Below are 6 crystals of space group P2_1/m with their band gaps. The values come from calculations with LDA, run in GPAW 26.7.0 with local orbitals. The structures come from an earlier relaxation with rev-vdW-DF2. The mean atomic mass comes from the formula, not from the calculations.

| crystal | band gap (eV) | mean atomic mass (u) |
|---|---|---|
| MoO3 | 1.543 | 36 |
| Ge2SeS | 0.879 | 64 |
| GeSnS2 | 0.754 | 64 |
| GeSnSe2 | 0.488 | 87 |
| Ge3SnSe4 | 0.472 | 82 |
| GeSnTeSe | 0.415 | 99 |

Crystals with a higher mean atomic mass mostly have a smaller band gap. The tendency does not hold for GeSnSe2 and Ge3SnSe4. The mean atomic mass of GeSnSe2 is higher (87 u, against 82 u for Ge3SnSe4). Its band gap is larger (0.488 eV, against 0.472 eV). The largest value of the band gap is 1.543 eV, for MoO3. The smallest is 0.415 eV, for GeSnTeSe. Band gaps from LDA are usually smaller than measured ones.